We ran PBEsol calculations in the unnamed code for 8 crystals that contain copper. The table shows the resulting longitudinal speed of sound, volume per atom and density.

```
crystal	structure	longitudinal speed of sound (km/s)	volume per atom (Å³)	density (g/cm³)
TiAlCuAg	P4mm	5.36	14.7	6.937
NiCu3	Cu3Au type	5.31	11.0	9.385
Zn2NiCu	Pmmm	5.02	11.9	8.840
MgCu2SiSe4	I-42m	4.59	21.6	4.768
SrCuPdGe2	I-4m2	4.34	18.8	7.131
CdCu2SnSe2S2	Fmm2	4.28	22.3	5.406
Ga2CuAgTeSe3	P1	3.99	24.1	5.810
Ga2CuAgTe3Se	P1	3.77	26.8	5.977
```

The longitudinal speed of sound is highest for TiAlCuAg (5.36 km/s) and lowest for Ga2CuAgTe3Se (3.77 km/s). As a rule, a higher longitudinal speed of sound comes with a smaller volume per atom. There may be exceptions. The trend is not strict. For TiAlCuAg the longitudinal speed of sound is 5.36 km/s, for NiCu3 it is 5.31 km/s. So TiAlCuAg has the higher longitudinal speed of sound. But the volume per atom of TiAlCuAg (14.7 Å³) is larger than that of NiCu3 (11.0 Å³). Split the table into two groups. The 4 crystals that contain selenium have a mean longitudinal speed of sound of 4.16 km/s. The rest have a mean of 5.01 km/s.